The table lists the defect formation energy, outward shift of the neighbours and maximum shift of a host atom of 11 point defects in crystals that contain barium, calculated at the PET-OMAD-S level with UPET 0.3.1.

| crystal | crystal structure | defect | defect formation energy (eV) | mean outward shift of neighbours (Å) | max. shift of a host atom (Å) |
|---|---|---|---|---|---|
| BaPtSi | P2_13 | Si-on-Pt antisite, cell of 24 atoms | 1.74 | 0.0 | 0.068 |
| BaSi2 | CdI2 type | Ba vacancy, cell of 26 atoms | 2.40 | 0.0 | 0.103 |
| BaPtSi3 | I4mm | Ba vacancy, cell of 24 atoms | 3.37 | -0.1 | 0.120 |
| BaCu3O4 | Cmmm | Cu vacancy (site 1 of 2), cell of 31 atoms | 0.65 | 0.1 | 0.128 |
| KBaNa4 | P-6m2 | Ba-on-Na antisite (site 3 of 3), cell of 36 atoms | 0.38 | 0.2 | 0.194 |
| BaSc4Si3 | P4/mmm | Sc vacancy, cell of 31 atoms | 1.98 | 0.0 | 0.202 |
| BaAl2 | cubic Laves | Al vacancy, cell of 23 atoms | 0.89 | 0.2 | 0.204 |
| Ba3Ti2TaO9 | Cmmm | Ti vacancy, cell of 29 atoms | 9.04 | 0.2 | 0.220 |
| Ba2LaTaCu2O8 | P4/mmm | Ta-on-Cu antisite, cell of 28 atoms | -5.14 | -0.1 | 0.325 |
| BaHfBiSb | R3m | Sb vacancy, cell of 27 atoms | 2.75 | 0.4 | 0.430 |
| BaSrPd4As4 | C2/m | As vacancy (site 2 of 2), cell of 29 atoms | 1.74 | 0.3 | 0.540 |

Among the crystals considered, the Ti vacancy in Ba3Ti2TaO9 has the highest defect formation energy (9.04 eV), while the Ta-on-Cu antisite in Ba2LaTaCu2O8 has the lowest (-5.14 eV). A comparison of the defect formation energy with the outward shift of the neighbours yields no discernible pattern across this set.

The defects considered are neutral. Their energies are given for atoms exchanged with the pure elements.